Point defects in crystals that contain oxygen compared by gap between filled and empty levels and change in volume per atom

This table holds gap between filled and empty levels and change in volume per atom for 11 point defects in crystals that contain oxygen. The values come from LDA calculations in VASP 6.6.1.

```
crystal,crystal structure,defect,gap between filled and empty levels (eV),change in volume (%)
Sr3Ca2O5,C2/m,"Ba-doped, cell of 30 atoms",3.00,1.599
TiSnO4,I-4m2,"Sb-doped, cell of 30 atoms",0.00,-0.050
SiO2,rutile,"Sn-doped, cell of 24 atoms",4.47,6.727
Ta2O5,Cmmm,"Sn-doped, cell of 28 atoms",0.00,1.085
Mg3Zn5O8,Amm2,10% Ni,0.00,-0.307
Hf2SiSnO8,I-4m2,"Ge-doped, cell of 48 atoms",3.63,-1.599
In2O3,R-3c,"Ge-doped, cell of 40 atoms",0.00,-0.901
CaMg3O8,R-3,"Sr-doped, cell of 48 atoms",3.30,2.778
Ba3W2O9,R-3c,"Sr-doped, cell of 28 atoms",3.37,-1.582
Mg5ZnO6,Amm2,10% Li,0.00,-1.161
KLaTi2O6,P4/mmm,"Sc-doped, cell of 40 atoms",2.09,-0.225
```

Knowing the gap between filled and empty levels of a crystal in this table says little about its change in volume per atom.